Electron affinity, ionisation energy and band gap of films that contain silicon

The electron affinity, ionisation energy and band gap of 10 films that contain silicon were calculated with r2SCAN, using VASP 6.6.1, and are collected in the table. Before these calculations, all structures were relaxed with PBEsol.

| crystal | crystal structure | film | electron affinity (eV) | ionisation energy (eV) | band gap (eV) |
|---|---|---|---|---|---|
| ZnSiO3(100) | C2/m | 11.8 Å | 4.6 | 6.643 | 2.0 |
| Al2SiGeO7(010) | Cm | 7.8 Å | 4.2 | 7.763 | 3.6 |
| TiSiO4(100) | Pmn2_1 | 8.4 Å | 3.9 | 6.519 | 2.6 |
| Si15Sb2N18(0001) | – | 7 Å, Sb at the surface | 3.7 | 5.436 | 1.8 |
| Si3GeSn2(010) | Imm2 | 8.3 Å, H-capped | 3.7 | 4.546 | 0.9 |
| Si3N4(0001) | – | 7 Å, N at the surface | 3.6 | 6.007 | 2.4 |
| SrAl2Si2(11-20) | P-3m1 | 10.4 Å | 3.4 | 3.694 | 0.3 |
| Si2GeSn(11-20) | R3m | 6.1 Å, H-capped | 3.2 | 4.904 | 1.7 |
| SiGe2Sn(11-20) | R3m | 6.2 Å, H-capped | 3.2 | 4.840 | 1.6 |
| SiGeSn(100) | Imm2 | 4.1 Å, H-capped | 3.0 | 5.062 | 2.1 |

The smallest electron affinity in the table is that of SiGeSn(100) (3.0 eV), and the largest electron affinity is that of ZnSiO3(100) (4.6 eV). For the majority of entries, a larger electron affinity is accompanied by a higher ionisation energy. Comparing Si3GeSn2(010) with SiGeSn(100) gives a counterexample. The electron affinity of Si3GeSn2(010) (3.7 eV) exceeds that of SiGeSn(100) (3.0 eV), while the ionisation energy of Si3GeSn2(010) (4.546 eV) is lower than that of SiGeSn(100) (5.062 eV).